Calculated Debye temperature, longitudinal speed of sound and bulk modulus for crystals of space group C2/m that contain oxygen

For 18 crystals of space group C2/m that contain oxygen I computed the Debye temperature, longitudinal speed of sound and bulk modulus with rigid-ion Morse in LAMMPS, and the results are collected in the table below.

\begin{tabular}{lrrr}
\hline
crystal & elastic Debye temperature (K) & longitudinal speed of sound (km/s) & bulk modulus (GPa) \\
\hline
Sr3Ca2O5 & 437.6 & 5.9 & 89.30 \\
BaCa3O4 & 452.0 & 6.0 & 93.28 \\
CaZn3O4 & 508.7 & 6.0 & 126.83 \\
Mg4ZrSiO8 & 615.3 & 7.9 & 144.56 \\
MgSiO3 & 760.3 & 8.8 & 144.77 \\
Mg5ZnSi2O10 & 684.5 & 8.3 & 147.53 \\
Er2Si2O7 & 483.2 & 6.4 & 148.17 \\
Ca2Ge3O8 & 521.7 & 7.0 & 148.92 \\
Mg6ZnO7 & 785.7 & 8.7 & 171.14 \\
Mg5Zn2O7 & 744.9 & 8.2 & 174.00 \\
Ca2ZrTiO6 & 665.0 & 8.5 & 184.18 \\
Al4SnO8 & 676.8 & 8.3 & 187.23 \\
Al4GeO8 & 761.8 & 9.0 & 200.95 \\
Mg2SiGeO6 & 641.5 & 8.2 & 203.23 \\
Al4SiO8 & 828.9 & 9.6 & 203.25 \\
Ti3GeO8 & 831.2 & 9.5 & 239.32 \\
Ti2SiGeO8 & 852.0 & 9.8 & 259.57 \\
Zr2TiSiO8 & 747.4 & 9.4 & 265.72 \\
\hline
\end{tabular}

As a rough rule in this table, the bulk modulus is higher for crystals whose longitudinal speed of sound is higher, although not every pair follows it. The trend breaks for MgSiO3 relative to Mg2SiGeO6, where a higher longitudinal speed of sound (8.8 km/s rather than 8.2 km/s) comes with a bulk modulus that is lower, namely 144.77 GPa rather than 203.23 GPa. The mean bulk modulus is 237.20 GPa over the 4 crystals that contain titanium and 155.94 GPa over the others.